Band gap and effective electron mass results for crystals of three elements

This record gives calculated band gap and effective electron mass for 10 crystals of three elements. The calculations were run in Quantum ESPRESSO with PBE+D3. Before these calculations, all structures were relaxed with PBEsol. Unlike the other columns, the mean atomic mass came directly from the composition.

| crystal | structure | mean atomic mass (u) | band gap (eV) | electron mass (mₑ) |
|---|---|---|---|---|
| LiPF6 | R-3 | 18.99 | 8.0 | 0.9 |
| Mg6Te5Se | Cm | 71.90 | 2.3 | 0.2 |
| InAlN2 | Cm | 42.45 | 1.1 | 0.2 |
| Si2SnC3 | Cmc2_1 | 35.15 | 2.5 | 0.3 |
| Na2Be3S4 | P-6m2 | 22.36 | 2.5 | 0.6 |
| CsCuSe2 | Cmcm | 88.60 | 0.8 | 0.5 |
| AlAgCl4 | P-42c | 46.11 | 3.5 | 0.4 |
| SiSn5C6 | P31m | 57.81 | 1.5 | 0.2 |
| LiSbF6 | R-3 | 30.34 | 5.1 | 1.1 |
| Al3Sb2As | P3m1 | 66.56 | 0.4 | 0.1 |

A larger effective electron mass mostly went together with a larger band gap. Against the tendency, CsCuSe2 shows a larger effective electron mass than Mg6Te5Se (0.5 mₑ vs. 0.2 mₑ), while its band gap is smaller (0.8 eV vs. 2.3 eV).